## Crystals of the Cu3Au type, calculated maximum atomic spin moment, Fermi velocity and degree of spin polarisation near the Fermi level

Using VASP with revTPSS, we computed the maximum atomic spin moment, Fermi velocity and degree of spin polarisation near the Fermi level of 9 crystals of the Cu3Au type. The table gives the values.

```
crystal  max. spin moment of an atom (μB)  mean Fermi velocity (×10⁵ m/s)  degree of spin polarisation (%)
Fe3Si                                 2.1                            2.68                            61.03
Fe3Ge                                 2.2                            2.80                            48.52
FeNi3                                 2.9                            3.22                            57.39
Fe3Sn                                 2.4                            3.35                            12.84
Fe3As                                 2.6                            3.73                            24.22
MnCu3                                 3.6                            3.89                            57.99
MnPt3                                 3.7                            4.21                            23.22
MnAg3                                 4.1                            6.54                            42.68
MnAu3                                 4.1                            6.58                            38.48
```

At the top of the range for Fermi velocity was MnAu3 with 6.58 ×10⁵ m/s. At the bottom was Fe3Si with 2.68 ×10⁵ m/s. As a tendency, a larger maximum atomic spin moment went with a higher Fermi velocity in this table. The trend did not hold for FeNi3 and Fe3Sn: FeNi3 had the larger maximum atomic spin moment (2.9 μB, against 2.4 μB for Fe3Sn), but its Fermi velocity, 3.22 ×10⁵ m/s, was lower than that of Fe3Sn, 3.35 ×10⁵ m/s.